Calculations with LDA in CP2K 2026.2 gave the maximum gap near the Fermi level and distance to the site's neighbours listed here. The table holds 12 phosphorus-doped crystals.

```
crystal      crystal structure                            defect  max. gap near the Fermi level (eV)  mean distance to neighbours (Å)
GeSb2Te2Se2                R3m         P-doped, cell of 28 atoms                                0.25                            2.862
Sn3TeSe8                     –  P-doped, sheet, cell of 36 atoms                                0.40                            2.553
Si2GeSn                    R3m         P-doped, cell of 28 atoms                                0.30                            2.487
SiC                       P3m1         P-doped, cell of 40 atoms                                1.74                            1.822
Sb4Te3Se3                    –  P-doped, sheet, cell of 20 atoms                                0.53                            2.611
Si3Ge                     P2/m         P-doped, cell of 32 atoms                                0.40                            2.342
Mo2Se3S                   P3m1         P-doped, cell of 24 atoms                                0.20                            2.401
AlCdBiTe                   R3m         P-doped, cell of 28 atoms                                0.29                            2.438
SnS2                 CdI2 type         P-doped, cell of 27 atoms                                0.47                            2.566
Si4SnC5                    R3m         P-doped, cell of 40 atoms                                0.25                            2.171
AlGa4Sb5                    Cm         P-doped, cell of 30 atoms                                0.41                            2.401
Ge2Bi2Te5                P-3m1         P-doped, cell of 36 atoms                                0.42                            2.819
```

The maximum gap near the Fermi level ranges from 0.20 eV for P-doped Mo2Se3S to 1.74 eV for P-doped SiC. In this table, maximum gap near the Fermi level and distance to the site's neighbours show no clear relation.